## Calculated densities of states near the Fermi level for crystals of two elements

The table holds calculated densities of states near the Fermi level. It covers 12 crystals of two elements. The calculations used LDA in SIESTA. The crystal structures were relaxed beforehand with a different method, PBEsol. Unlike the other columns, the mean atomic mass follows from the formula.

```
crystal    structure  mean atomic mass (u)  DOS within 0.2 eV of the Fermi level (states/eV per atom)
TiH2          I4/mmm                    17                                                        0.4
Zn2Cu5          C2/m                    64                                                        0.3
Mo3Si          Pm-3n                    79                                                        0.5
RhMo3          P-6m2                    98                                                        1.0
HfV2     cubic Laves                    93                                                        2.1
Fe4Ni3          I4mm                    57                                                        0.9
LiAl           Fd-3m                    17                                                        0.2
Au2Ge       P6_3/mmc                   156                                                        0.3
YRh2     cubic Laves                    98                                                        0.6
SiPb3          P-6m2                   162                                                        0.6
WN          wurtzite                    99                                                        0.7
NbW2       CdI2 type                   154                                                        0.4
```

The highest density of states near the Fermi level belongs to HfV2, at 2.1 states/eV per atom. The lowest density of states near the Fermi level belongs to LiAl, at 0.2 states/eV per atom. No consistent relation between the density of states near the Fermi level and the mean atomic mass appears in this set.